**Band gap and lattice parameter a across crystals of space group Fm-3m that contain oxygen**

For 9 crystals of space group Fm-3m that contain oxygen, band gap and lattice parameter a were calculated with WC, using SIESTA 5.4.2. The results are tabulated below. The mass column is derived from the formula alone.

| crystal | band gap (eV) | mean atomic mass (u) | a (Å) |
|---|---|---|---|
| BaCaTi2O6 | 1.782 | 36.9 | 7.8427 |
| BaSrTi2O6 | 1.765 | 41.7 | 7.8880 |
| Sr2TiSnO6 | 3.094 | 43.8 | 7.9873 |
| BaSrZr2O6 | 3.133 | 50.3 | 8.3265 |
| Ba2ZrTiO6 | 2.293 | 51.0 | 8.1618 |
| Ba2TiNbO6 | 0.000 | 51.1 | 8.0712 |
| Ba2LaPO6 | 4.284 | 54.1 | 8.1936 |
| Ba2HfTiO6 | 2.388 | 59.7 | 8.1363 |
| BaCaHf2O6 | 3.527 | 63.0 | 8.2364 |

As a rule, the lattice parameter a is larger in crystals whose band gap is larger. An exception: BaCaTi2O6 has a larger band gap than Ba2TiNbO6 (1.782 eV, 0.000 eV), while its lattice parameter a of 7.8427 Å is smaller than the 8.0712 Å of Ba2TiNbO6. The largest band gap in the table belongs to Ba2LaPO6 (4.284 eV), the smallest to Ba2TiNbO6 (0.000 eV). Mean band gap: 1.887 eV for the 6 crystals that contain titanium, 3.648 eV for the rest.